The density and volume per atom of crystals that contain molybdenum

Using EAM calculations run in LAMMPS 22 Jul 2025, the density and volume per atom were determined for 15 crystals that contain molybdenum. The results are shown below. Unlike the other columns, the mean atomic mass does not come from the calculations. It is fixed by the formula of each crystal.

| crystal | structure | density (g/cm³) | mean atomic mass (u) | volume per atom (Å³) |
|---|---|---|---|---|
| Au6Pt6W3Mo | I4mm | 18.673 | 187 | 16.67 |
| Au7Mo | Im-3m | 17.829 | 184 | 17.17 |
| W4Mo | C2/m | 17.400 | 166 | 15.87 |
| Pt2Mo | Immm | 17.473 | 162 | 15.40 |
| W3Mo | Ama2 | 16.175 | 162 | 16.62 |
| W3Mo | Immm | 16.921 | 162 | 15.88 |
| W5Mo3 | R32 | 15.084 | 151 | 16.61 |
| W5Mo3 | P4/mmm | 15.766 | 151 | 15.89 |
| WMo | Ama2 | 14.031 | 140 | 16.56 |
| W3Mo5 | C2/m | 13.551 | 129 | 15.80 |
| AgPtMo6 | Pm-3 | 11.203 | 110 | 16.28 |
| AlAgPt2Mo12 | P2/m | 10.700 | 105 | 16.26 |
| ZrPd6Mo | Pmm2 | 10.541 | 103 | 16.26 |
| Ti2Mo3 | C2/m | 7.775 | 77 | 16.39 |
| FeMo | P4/mmm | 9.155 | 76 | 13.77 |

On the whole, the mean atomic mass follows the density, with crystals of higher density mostly showing a higher mean atomic mass. A counterexample is provided by Pt2Mo, whose density of 17.473 g/cm³ is higher than the 17.400 g/cm³ of W4Mo, while its mean atomic mass of 162 u is lower than that of W4Mo, which is 166 u. Among all entries, the highest density is found for Au6Pt6W3Mo and the lowest density for Ti2Mo3, with values of 18.673 g/cm³ and 7.775 g/cm³ respectively.